### Band gaps of crystals that contain hafnium

The table lists the band gaps of 6 crystals that contain hafnium, calculated with CAM-B3LYP in VASP 6.6.1. The geometries are those obtained from an earlier relaxation with HSE06. No calculation is required for the mean atomic mass, which is fixed by the formula.

```
crystal      structure  band gap (eV)  mean atomic mass (u)
Zr2Hf2SeS7          Cm            3.7                 70.23
Zr2HfTiS8         C222            3.5                 55.44
Zr2HfTiS6O2         C2            4.2                 52.76
Zr2HfTiS4O4         C2            4.1                 50.09
Zr2HfTiS2O6         C2            5.1                 47.41
Zr2HfTiO8         C222            7.8                 44.73
```

In general, a larger band gap goes with a lower mean atomic mass in this table, although the relation does not hold for every pair. An exception to this tendency is Zr2Hf2SeS7: its band gap is larger than that of Zr2HfTiS8 (3.7 eV against 3.5 eV), yet its mean atomic mass is higher (70.23 u against 55.44 u). At the upper end of the range of band gap lies Zr2HfTiO8 with 7.8 eV. At the lower end lies Zr2HfTiS8 with 3.5 eV.